# Crystals of space group F-43m: density and elastic constant C12

The following 17 crystals of space group F-43m were calculated with PET-OMat-S in UPET, and the table reports their density and elastic constant C12.

| crystal | density (g/cm³) | C12 (GPa) |
|---|---|---|
| LuYFe4 | 8.76 | 42.24 |
| Li2InPd | 5.93 | 52.88 |
| LiTlCuAu | 11.62 | 61.36 |
| Li2InPt | 8.28 | 66.40 |
| LiInCuAu | 9.96 | 76.07 |
| ErAg4Re | 11.47 | 82.17 |
| Cu2AgSb | 8.75 | 107.53 |
| CoCuAgSn | 9.37 | 112.24 |
| AlNiAg2 | 8.29 | 118.77 |
| SrZrPt4 | 14.05 | 122.39 |
| TiPd5 | 9.95 | 124.54 |
| TaMnAlRh | 10.72 | 127.79 |
| HfPd5 | 11.94 | 131.02 |
| TaNbCo4 | 11.16 | 146.08 |
| MnGaCuPt | 11.26 | 149.41 |
| TiNi4W | 10.46 | 153.05 |
| AlCoNiRu | 8.27 | 174.31 |

Within this table, knowing the elastic constant C12 of a crystal gives little indication of its density. SrZrPt4 and TiPd5 have nearly the same elastic constant C12 (122.39 GPa and 124.54 GPa) but clearly different densities (14.05 g/cm³ and 9.95 g/cm³).